Calculations with PET-OMat-S in UPET provided the elastic constant C11, volume per atom and maximum zone-centre phonon frequency without LO shift for the 10 crystals that contain copper in the following table.

```
crystal     structure  C11 (GPa)  volume per atom (Å³)  max. phonon at Γ, no LO shift (cm⁻¹)
Cd3CoCu3Ag       P4mm      116.6                  15.7                                197.82
SrNiCuAs2       I-4m2      146.7                  18.3                                213.61
CdCu2O3        P6_3mc      126.0                  13.3                                480.81
CoCuPt2         P-6m2      330.9                  13.8                                238.62
CuAuI2            R3m       46.8                  31.2                                137.85
In4NiCu        P4/mmm       99.1                  20.8                                175.14
InCu        CsCl type       53.9                  17.6                                118.03
Ni2Cu7          P-31m      262.2                  11.5                                245.52
Cu7Ir          P4/mmm      193.1                  12.2                                240.02
Ti4AlCuSe8      F-43m      106.1                  21.6                                328.43
```

Among these crystals, the highest elastic constant C11 belongs to CoCuPt2, at 330.9 GPa, and the lowest to CuAuI2, at 46.8 GPa. On the whole, the volume per atom runs against the elastic constant C11, with a higher elastic constant C11 usually accompanied by a smaller volume per atom. Compared with Cd3CoCu3Ag, SrNiCuAs2 has the higher elastic constant C11 (146.7 GPa against 116.6 GPa), but its volume per atom, 18.3 Å³, is larger than the 15.7 Å³ of Cd3CoCu3Ag.